Computed distance to the site's neighbours and change in volume per atom for a set of antimony-doped crystals

For 11 antimony-doped crystals, the distance to the site's neighbours and change in volume per atom were calculated with PET-MAD-S 1.6 in UPET. The results follow.

```
crystal     crystal structure                      defect  mean distance to neighbours (Å)  change in volume (%)
Si4Sn                    C2/m  Sb-doped, cell of 30 atoms                            2.604                -0.066
BaYAgTe3                 Cmcm  Sb-doped, cell of 36 atoms                            2.947                 0.011
Si2GeSn                 P-6m2  Sb-doped, cell of 32 atoms                            2.624                 0.149
PtN2                     Pa-3  Sb-doped, cell of 48 atoms                            2.139                 0.815
RhO2                 P4_2/mnm  Sb-doped, cell of 24 atoms                            1.973                 1.735
CdS               zinc blende  Sb-doped, cell of 32 atoms                            2.709                 2.279
WMoN2                P6_3/mmc  Sb-doped, cell of 32 atoms                            2.339                 2.279
Si3Ge7                   Imm2  Sb-doped, cell of 30 atoms                            2.621                 2.452
MoP                   WC type  Sb-doped, cell of 36 atoms                            2.601                 2.458
Ge3C2S2                    P3  Sb-doped, cell of 28 atoms                            2.597                 2.891
CuPdSi2Ge2                R3m  Sb-doped, cell of 24 atoms                            2.868                 3.403
```

No clear relation between change in volume per atom and distance to the site's neighbours is apparent in this table. The change in volume per atom ranges from -0.066 % for Sb-doped Si4Sn to 3.403 % for Sb-doped CuPdSi2Ge2.